The table lists the density and volume per atom of 7 crystals that contain zirconium. The values were calculated with PET-OMat-S in UPET. The mean atomic mass was not computed in the calculations. It is derived from the formula. Calculations of this kind do not show whether all of these crystals can be made. Some of them exist only on paper.

| crystal | mean atomic mass (u) | density (g/cm³) | volume per atom (Å³) |
|---|---|---|---|
| Zr3HfO8 (P-42m) | 48.3 | 6.99 | 11.48 |
| ZrNbCN (Pmmm) | 52.5 | 7.34 | 11.88 |
| ZrMnO3 (R-3) | 38.8 | 5.09 | 12.67 |
| ZrN (zinc blende) | 52.6 | 5.69 | 15.36 |
| ZrHfGeN (R3m) | 89.1 | 9.36 | 15.81 |
| CaZrPd6B (P4mm) | 86.7 | 8.93 | 16.14 |
| LiZrS2 (R3m) | 40.6 | 3.70 | 18.20 |

- Crystals with a higher mean atomic mass mostly have a higher density as well.
- Compare ZrN and Zr3HfO8. The mean atomic mass is 52.6 u for ZrN and 48.3 u for Zr3HfO8. The density is 5.69 g/cm³ for ZrN and 6.99 g/cm³ for Zr3HfO8. So ZrN has the higher mean atomic mass but the lower density.
- In ZrN, the atoms are heavier than in Zr3HfO8. Even so, ZrN is less dense. Each of its atoms takes up 15.36 Å³, while each atom of Zr3HfO8 takes up 11.48 Å³. As density is mass per volume, the larger volume accounts for the difference.
- The density ranges from 3.70 g/cm³ for LiZrS2 to 9.36 g/cm³ for ZrHfGeN.